The table lists the maximum shift of a host atom and defect formation energy of 8 copper interstitials, as calculated with SevenNet-0 in SevenNet.

```
crystal	crystal structure	defect	max. shift of a host atom (Å)	defect formation energy (eV)
Si3Ge2	C2/m	Cu interstitial, cell of 31 atoms	0.06	0.725
Al3CuPt	P-3m1	Cu interstitial, cell of 31 atoms	0.07	0.016
InAlN2	P3m1	Cu interstitial, cell of 37 atoms	0.10	3.163
LuZnCuAs2	P3m1	Cu interstitial, cell of 31 atoms	0.15	0.659
Ge3N4	P6_3/m	Cu interstitial, cell of 29 atoms	0.22	2.264
La2O3	P-3m1	Cu interstitial, +2% biaxial strain in the (0001) plane, cell of 31 atoms	0.29	3.308
SiGe5N8	I-4	Cu interstitial, cell of 29 atoms	0.35	4.068
MgZnO2	P3m1	Cu interstitial, cell of 37 atoms	1.07	3.636
```

Among these crystals, the maximum shift of a host atom of the Cu interstitial in MgZnO2 is the largest, at 1.07 Å. That of the Cu interstitial in Si3Ge2 is the smallest, at 0.06 Å. In most cases, the crystals with a larger maximum shift of a host atom are also those with a higher defect formation energy. An exception is found in the Cu interstitial in Al3CuPt and the Cu interstitial in Si3Ge2: although the maximum shift of a host atom of the Cu interstitial in Al3CuPt is larger (0.07 Å against 0.06 Å), its defect formation energy is lower than that of the Cu interstitial in Si3Ge2 (0.016 eV against 0.725 eV).

Only neutral defects are treated here, and the energies assume that atoms are exchanged with the pure elements.